Single layers compared by ionisation energy and band gap

Below you'll find ionisation energy and band gap for 13 single layers. These are calculated values (HSE03, run in VASP 6.6.1). The crystal structures were relaxed beforehand with a different method, PBE+D3(BJ).

| crystal | ionisation energy (eV) | band gap (eV) |
|---|---|---|
| CdCl2 | 8.779 | 5.14 |
| GaS | 6.739 | 3.15 |
| InS | 6.834 | 2.62 |
| InSe | 6.401 | 2.30 |
| SnS2 | 7.228 | 2.21 |
| HfIN | 5.416 | 1.59 |
| SnSeS | 6.564 | 1.44 |
| MnBi2Te4 | 5.148 | 1.32 |
| SnPbI6 | 6.588 | 1.25 |
| SnSe2 | 6.380 | 1.23 |
| ZrHfSe4 | 5.894 | 0.92 |
| GeSnSe2S2 | 6.221 | 0.75 |
| TiS2 | 5.964 | 0.41 |

There is a general tendency for the band gap to be larger where the ionisation energy is higher, with some exceptions. A case that breaks the pattern is SnSe2. Its ionisation energy is higher than that of HfIN (6.380 eV vs. 5.416 eV), and still its band gap is smaller, 1.23 eV against 1.59 eV for HfIN. Of all the crystals listed, CdCl2 has the highest ionisation energy and MnBi2Te4 the lowest ionisation energy: 8.779 eV and 5.148 eV, respectively.